Table of minimum direct gap and effective electron mass: crystals that contain scandium

For 7 crystals that contain scandium, SIESTA 5.4.2 calculations at the WC level give the minimum direct gap and effective electron mass shown below. Structural relaxation used a different method, LDA. The mean atomic mass is derived from the formula alone.

| crystal | minimum direct gap (eV) | electron mass (mₑ) | mean atomic mass (u) |
|---|---|---|---|
| ScInN2 (C2/m) | 1.43 | 0.4 | 46.9 |
| ScInN2 (I4_1/amd) | 1.88 | 0.2 | 46.9 |
| ScInN2 (Pna2_1) | 2.38 | 0.5 | 46.9 |
| ScAlInN3 (C2/m) | 2.55 | 0.7 | 38.1 |
| ScInCu2O4 (P-3m1) | 1.19 | 0.5 | 43.9 |
| ScAlO3 (R-3) | 4.60 | 2.5 | 24.0 |
| ScAlGa2S6 (R3) | 1.09 | 0.4 | 40.4 |

Of all entries, ScAlO3 has the largest effective electron mass (2.5 mₑ) and ScInN2 (I4_1/amd) the smallest (0.2 mₑ). By and large, the crystals with the larger effective electron mass are those with the lower mean atomic mass. Compare ScInN2 (Pna2_1) with ScAlGa2S6. With 0.5 mₑ, ScInN2 (Pna2_1) has the larger effective electron mass (against 0.4 mₑ), yet its mean atomic mass of 46.9 u is higher than the 40.4 u of ScAlGa2S6. The 3 entries that contain aluminium average 1.2 mₑ in effective electron mass, against 0.4 mₑ for all other entries.